## Outward shift of the neighbours and maximum shift of a host atom computed for indium vacancies in crystals that contain arsenic

We calculated the outward shift of the neighbours and maximum shift of a host atom of 19 indium vacancies in crystals that contain arsenic with PET-OMat-S, using UPET. The results are listed below.

| crystal | crystal structure | defect | mean outward shift of neighbours (Å) | max. shift of a host atom (Å) |
|---|---|---|---|---|
| In5Sb2AsP2 | R3m | In vacancy (next to 1 As and 3 Sb), cell of 29 atoms | −0.561 | 0.64 |
| Ga2InSbAs2 | Imm2 | In vacancy, −1% biaxial strain in the (001) plane, cell of 29 atoms | −0.397 | 0.56 |
| GaIn4Sb3As2 | R3m | In vacancy (next to 1 As and 3 Sb), cell of 29 atoms | −0.476 | 0.52 |
| In4Sb3As | P-43m | In vacancy, cell of 31 atoms | −0.416 | 0.49 |
| In6Sb5As | P3m1 | In vacancy (site 1 of 6), cell of 35 atoms | −0.375 | 0.48 |
| In2AsP | P-4m2 | In vacancy, cell of 31 atoms | −0.277 | 0.42 |
| Ga5In2As7 | Cm | In vacancy (site 2 of 2), cell of 27 atoms | −0.318 | 0.38 |
| GaIn2As2P | Cm | In vacancy (next to 3 As and 1 P), cell of 35 atoms | −0.304 | 0.38 |
| GaIn2As3 | P3m1 | In vacancy (site 2 of 2), cell of 23 atoms | −0.261 | 0.36 |
| GaIn4As5 | R3m | In vacancy (site 2 of 4), cell of 29 atoms | −0.284 | 0.36 |
| GaIn2Sb2As | Pmn2_1 | In vacancy (next to 3 As and 1 Sb), cell of 23 atoms | −0.245 | 0.36 |
| AlInAs2 | P-4m2 | In vacancy, cell of 31 atoms | −0.294 | 0.34 |
| In6SbAs5 | P3m1 | In vacancy (site 1 of 6), cell of 35 atoms | −0.209 | 0.34 |
| AlGaIn2As4 | R3m | In vacancy (site 2 of 2), cell of 31 atoms | −0.265 | 0.31 |
| In4SbAsP2 | Amm2 | In vacancy (next to 2 As and 2 P), cell of 31 atoms | −0.215 | 0.30 |
| In7Sb2As5 | Immm | In vacancy (site 2 of 4), cell of 27 atoms | 0.091 | 0.28 |
| In5AsP4 | R3m | In vacancy (site 3 of 5), cell of 29 atoms | −0.127 | 0.26 |
| InAs | Imm2 | In vacancy, +2.25% biaxial strain in the (110) plane, cell of 31 atoms | −0.193 | 0.22 |
| Ga2In2AsP3 | R3m | In vacancy (next to 4 P), cell of 31 atoms | −0.202 | 0.22 |

Compared pair by pair, the crystal whose outward shift of the neighbours is larger usually has the smaller maximum shift of a host atom. The tendency does not hold for the In vacancy in GaIn2As3 and the In vacancy in AlInAs2. Although the In vacancy in GaIn2As3 has a larger outward shift of the neighbours (−0.261 Å against −0.294 Å), its maximum shift of a host atom of 0.36 Å is larger than the 0.34 Å of the In vacancy in AlInAs2. The mean maximum shift of a host atom is 0.44 Å among the 9 crystals that contain antimony and 0.33 Å among the rest.